Listed below are 10 point defects in crystals that contain nitrogen together with their distance to the site's neighbours, change in volume per atom and substitution energy, as calculated in MACE at the MACE-MPA-0 level.

```
crystal     crystal structure                                                                defect  mean distance to neighbours (Å)  change in volume (%)  substitution energy (eV)
ScN                 rock salt                                             C-doped, cell of 32 atoms                            2.291                  1.09                       3.5
ZrN                 rock salt                                             H-doped, cell of 32 atoms                            2.337                 -0.03                       2.4
Ti2NbN3                 P-3m1                                             S-doped, cell of 24 atoms                            2.331                  4.45                       2.3
Si2GeSn3N8                 Pm                                             B-doped, cell of 28 atoms                            1.787                 -0.39                       1.6
TaNbCN                   P3m1                                             P-doped, cell of 32 atoms                            2.361                  2.70                       1.4
Al6P5N                   P31m                                             C-doped, cell of 36 atoms                            1.986                 -2.91                       1.4
GaN                  wurtzite  Mn-doped, +4.5% biaxial strain in the (0001) plane, cell of 36 atoms                            2.075                  0.04                       1.1
MoN                  P6_3/mmc                                            Mn-doped, cell of 32 atoms                            2.090                 -1.03                       0.1
InN               zinc blende                                            Ge-doped, cell of 32 atoms                            1.923                 -2.28                      -0.3
ScGaN2                   R-3m                                             O-doped, cell of 28 atoms                            2.269                  0.50                      -2.6
```

There is a tendency, rather than a strict rule, for a larger change in volume per atom to accompany a larger distance to the site's neighbours. One case running against this is C-doped ScN, whose change in volume per atom (1.09 %) exceeds that of H-doped ZrN (-0.03 %) while its distance to the site's neighbours (2.291 Å) is smaller than that of H-doped ZrN (2.337 Å).

The tendency fails too for B-doped Si2GeSn3N8 relative to C-doped Al6P5N. The change in volume per atom of B-doped Si2GeSn3N8 is larger (-0.39 % and -2.91 % respectively), but its distance to the site's neighbours is smaller (1.787 Å and 1.986 Å respectively). The largest change in volume per atom in the table belongs to S-doped Ti2NbN3, at 4.45 %, and the smallest to C-doped Al6P5N, at -2.91 %.

All defects considered here are neutral. Their energies are given for atoms exchanged with the pure elements.